## Calculated density, formation energy and volume per atom of crystals of space group C2/m

For 6 crystals of space group C2/m, the density, formation energy and volume per atom were computed with PBE in VASP, and the results appear in the table. The average atomic mass came from the formula alone, not from the calculations.

| crystal | mean atomic mass (u) | density (g/cm³) | formation energy (eV/atom) | volume per atom (Å³) |
|---|---|---|---|---|
| Li2C3 | 10 | 1.727 | 0.227 | 9.600 |
| Co4NiSi10 | 38 | 4.946 | −0.466 | 12.877 |
| Hf5S2N5 | 86 | 9.835 | −1.596 | 14.444 |
| NaLaSn2O6 | 50 | 4.529 | −2.027 | 18.159 |
| CaHfAu8Sb4 | 163 | 12.285 | −0.183 | 22.026 |
| Nb2Se5 | 83 | 3.895 | −0.450 | 35.368 |

Broadly, the crystals with the higher mean atomic masses were also those with the larger volumes per atom. A counterexample came from Hf5S2N5 and NaLaSn2O6: with 86 u the mean atomic mass of Hf5S2N5 was higher than the 50 u of NaLaSn2O6, but its volume per atom of 14.444 Å³ was smaller than 18.159 Å³. The volume per atom ranged from 9.600 Å³ for Li2C3 to 35.368 Å³ for Nb2Se5.